**Table of band gap and ionisation energy for sheets that contain germanium**

We calculated the band gap and ionisation energy of 8 sheets that contain germanium with r2SCAN, using VASP. The table collects the results. All structures were first relaxed with r2SCAN+rVV10. The calculations here then started from them.

```
crystal             form  band gap (eV)  ionisation energy (eV)
GeBi2Te4        2 layers           0.89                   5.074
GeSnBi4Te8      2 layers           0.83                   5.056
GeSnSb4Te8      2 layers           0.49                   4.700
Ge2Sb2Se5   single layer           0.74                   5.279
TiGeO3      single layer           1.96                   6.056
Sc2Ge2Se5       2 layers           1.04                   5.929
Ge2Bi2Se5       2 layers           0.72                   5.469
GeSnS3          2 layers           1.91                   5.674
```

The band gap ranges from 0.49 eV for GeSnSb4Te8 up to 1.96 eV for TiGeO3. Crystals with a larger band gap mostly have a higher ionisation energy too. GeBi2Te4 and Ge2Bi2Se5 go against this. GeBi2Te4 has the larger band gap, 0.89 eV to 0.72 eV, while its ionisation energy of 5.074 eV is lower than the 5.469 eV of Ge2Bi2Se5.